The table gives the density of states near the Fermi level, maximum shift of a host atom and outward shift of the neighbours of 7 point defects in crystals that contain molybdenum, all of which I computed at the GFN1-xTB level using tblite 0.8.0.

```
crystal	crystal structure	defect	DOS within 0.4 eV of the Fermi level (states/eV per atom)	max. shift of a host atom (Å)	mean outward shift of neighbours (Å)
NbW2MoS8	P-6m2	W vacancy, cell of 35 atoms	0.3	0.318	-0.027
NbWMo2S8	Pmm2	S vacancy (next to 2 Mo and 1 Nb), cell of 23 atoms	0.3	0.298	-0.213
TaMo3Se8	P-6m2	Se vacancy (site 3 of 4), cell of 35 atoms	0.3	0.288	-0.212
TaMo3Se2S6	Imm2	Se vacancy, cell of 23 atoms	0.4	0.202	-0.140
NbMoS4	P-6m2	S vacancy (next to 3 Nb), cell of 23 atoms	0.4	0.189	-0.165
NbMo3S8	Pmm2	S vacancy (site 4 of 4), cell of 23 atoms	0.4	0.146	-0.099
TaWMo2Se8	P-6m2	W-on-Mo antisite, cell of 36 atoms	0.3	0.038	-0.038
```

I find the largest outward shift of the neighbours for the W vacancy in NbW2MoS8 and the smallest for the S vacancy in NbWMo2S8, at -0.027 Å and -0.213 Å respectively. No consistent trend links the maximum shift of a host atom to the outward shift of the neighbours among these crystals.